The table lists maximum gap near the Fermi level and change in volume per atom for 13 point defects in crystals that contain carbon. All values were obtained from PBE calculations in VASP 6.6.1.

```
crystal    crystal structure                                                             defect  max. gap near the Fermi level (eV)  change in volume (%)
Si4SnC5                 P3m1                                                             25% Ga                                 0.9                 3.745
C                    diamond                                         Al-doped, cell of 54 atoms                                 3.2                 3.409
Si2C3                  I-4m2                                                            8.33% B                                 0.7                 2.005
Si3GeC4                P-43m                                         Sb-doped, cell of 32 atoms                                 1.6                 1.847
TiSiC2                  P3m1                                         Zr-doped, cell of 32 atoms                                 1.0                 1.637
CaH2CClO3               C2/m                                         Br-doped, cell of 32 atoms                                 3.4                 1.383
SiC7                   P-42m  Ge-doped, −1% biaxial strain in the (001) plane, cell of 32 atoms                                 2.4                 0.498
Al2CS                    R3m                                                           12.5% Ge                                 0.6                −0.271
SiSnC2                 P-4m2                                          N-doped, cell of 32 atoms                                 0.8                −0.349
Si7SnC8                   Pm                                                            6.25% N                                 1.5                −0.575
SiC                      R3m                                                            4.17% B                                 1.4                −1.388
Cs4PdPtC4              P-3m1                                                           8.33% Ba                                 1.4                −2.091
LiC                     Immm                    25% Mg, −1.5% biaxial strain in the (100) plane                                 2.7                −3.012
```

Maximum gaps near the Fermi level range from 0.6 eV for Al2CS with 12.5% Ge to 3.4 eV for Br-doped CaH2CClO3. In this set, change in volume per atom and maximum gap near the Fermi level appear unrelated. A mean maximum gap near the Fermi level of 1.3 eV is found for the 8 crystals that contain silicon. The remaining crystals average 2.3 eV.